The table holds calculated density, volume per atom and formation energy of 14 crystals of space group I4/mmm. Method: r2SCAN+rVV10. Program: unnamed code.

\begin{tabular}{lrrr}
\hline
crystal & density (g/cm³) & volume per atom (Å³) & formation energy (eV/atom) \\
\hline
K2Na2I2O & 3.112 & 30.0 & -1.54 \\
Sc2BC2 & 3.521 & 11.8 & -0.77 \\
Zr2CS2 & 4.122 & 20.8 & -1.08 \\
Sr2Ti2P2OF2 & 4.248 & 16.8 & -2.68 \\
Sc2GaC2 & 4.470 & 13.6 & -0.55 \\
Cd2Sn2PbS5 & 5.984 & 23.0 & -0.64 \\
V7Cu & 6.739 & 12.9 & 0.04 \\
Hf2CS2 & 7.056 & 20.4 & -1.06 \\
GaNi4Sn2Sb & 8.238 & 16.7 & 0.14 \\
MnCo5Ni2 & 8.837 & 11.0 & -0.06 \\
NiPdSn & 9.933 & 15.8 & -0.26 \\
Ni8W & 11.139 & 10.8 & -0.01 \\
Hf2Cd & 12.220 & 21.3 & -0.10 \\
CuPt3 & 18.857 & 14.3 & -0.09 \\
\hline
\end{tabular}

GaNi4Sn2Sb has the highest formation energy in the table, 0.14 eV/atom. The lowest formation energy belongs to Sr2Ti2P2OF2, with -2.68 eV/atom. Sorted by density, the crystals show a mostly rising formation energy. A crystal with a higher density usually has a higher formation energy. NiPdSn and V7Cu break the trend. The density is higher for NiPdSn (9.933 g/cm³) than for V7Cu (6.739 g/cm³). The formation energy is lower for NiPdSn (-0.26 eV/atom) than for V7Cu (0.04 eV/atom). 4 crystals contain nickel. Their mean formation energy is -0.05 eV/atom. For the others it is -0.85 eV/atom.